# Crystals of two elements: density and mean nearest-neighbour distance

The rows hold 9 crystals of two elements. Their density and mean nearest-neighbour distance are calculated values, obtained with rVV10 in Quantum ESPRESSO. Mean atomic masses follow from the formulas. They are not results of the calculations.

\begin{tabular}{lrrrr}
\hline
crystal & structure & mean atomic mass (u) & density (g/cm³) & mean nearest-neighbour distance (Å) \\
\hline
ZnO & P4/nmm & 40.7 & 4.90 & 2.032 \\
BeCl2 & Ibam & 26.6 & 2.06 & 2.042 \\
TiC & P6\_3/mmc & 29.9 & 4.03 & 2.096 \\
HfC & P6\_3/mmc & 95.3 & 10.48 & 2.232 \\
NiSi2 & I4/mcm & 38.3 & 4.97 & 2.438 \\
PbP & C2/m & 119.1 & 7.12 & 2.540 \\
HfS2 & P6\_3/mmc & 80.9 & 5.95 & 2.587 \\
ZrS2 & CdI2 type & 51.8 & 3.73 & 2.592 \\
SnSe2 & CdI2 type & 92.2 & 5.68 & 2.783 \\
\hline
\end{tabular}

At the top for density stands HfC, with 10.48 g/cm³. At the bottom stands BeCl2, with 2.06 g/cm³. Crystals with a higher mean atomic mass tend to have a higher density. Exceptions exist. Take ZrS2: its mean atomic mass, 51.8 u, is higher than that of NiSi2, 38.3 u. Yet its density, 3.73 g/cm³, is lower than that of NiSi2, 4.97 g/cm³. Heavier atoms, yet lower density: this holds for ZrS2 compared with NiSi2 because its atoms take more room, 23.046 Å³ against 12.804 Å³. Density is mass per atom over volume per atom.